## Calculated density and mean nearest-neighbour distance for crystals of space group R-3m

The table below lists the density and mean nearest-neighbour distance of 7 crystals of space group R-3m, calculated with MEAM in LAMMPS.

<table>
<tr><th>crystal</th><th>density (g/cm³)</th><th>mean nearest-neighbour distance (Å)</th></tr>
<tr><td>Al3Ni</td><td>3.9</td><td>2.5970</td></tr>
<tr><td>CuPt</td><td>15.5</td><td>2.6687</td></tr>
<tr><td>CuAg</td><td>9.7</td><td>2.6843</td></tr>
<tr><td>Cu4Pt</td><td>11.7</td><td>2.5619</td></tr>
<tr><td>Ni3Pd4</td><td>10.7</td><td>2.5953</td></tr>
<tr><td>TiNi</td><td>6.3</td><td>2.6551</td></tr>
<tr><td>AlCo</td><td>5.4</td><td>2.4338</td></tr>
</table>

Of the crystals in the table, CuAg has the largest mean nearest-neighbour distance, 2.6843 Å, and AlCo the smallest, 2.4338 Å. In this table, the mean nearest-neighbour distance and the density show no clear relation to each other. A similar mean nearest-neighbour distance does not guarantee a similar density. For Al3Ni and Ni3Pd4 the mean nearest-neighbour distance is 2.5970 Å and 2.5953 Å, but the density is 3.9 g/cm³ and 10.7 g/cm³.